**Densities of states near the Fermi level for a set of crystals of space group Pmc2_1**

For 9 crystals of space group Pmc2_1 I calculated the densities of states near the Fermi level with r2SCAN, running the calculations in the unnamed plane-wave code. The table lists the results. The structures used here had already been relaxed with PBEsol. Unlike the other columns, the mean atomic mass needs no calculation beyond the formula.

\begin{tabular}{lrr}
\hline
crystal & mean atomic mass (u) & DOS within 0.2 eV of the Fermi level (states/eV per atom) \\
\hline
CoCuSi2 & 44.7 & 0.274 \\
Pd2SiGe & 78.4 & 0.266 \\
PdPtSi2 & 89.4 & 0.225 \\
TiAl2Ni & 40.1 & 0.716 \\
Pt2SiGe & 122.7 & 0.218 \\
NiPdGe2 & 77.6 & 0.240 \\
CoNiSi2 & 43.4 & 0.303 \\
Ni2SiGe & 54.5 & 0.262 \\
VCrAs2 & 63.2 & 0.750 \\
\hline
\end{tabular}

As a rule, the mean atomic mass is lower where the density of states near the Fermi level is higher, though not in every case. This does not hold for VCrAs2 and CoCuSi2: VCrAs2 has the higher density of states near the Fermi level of the two, 0.750 states/eV per atom against 0.274 states/eV per atom, and still the higher mean atomic mass, 63.2 u against 44.7 u. For the 6 crystals that contain silicon, the density of states near the Fermi level averages 0.258 states/eV per atom, against 0.569 states/eV per atom for the remaining ones.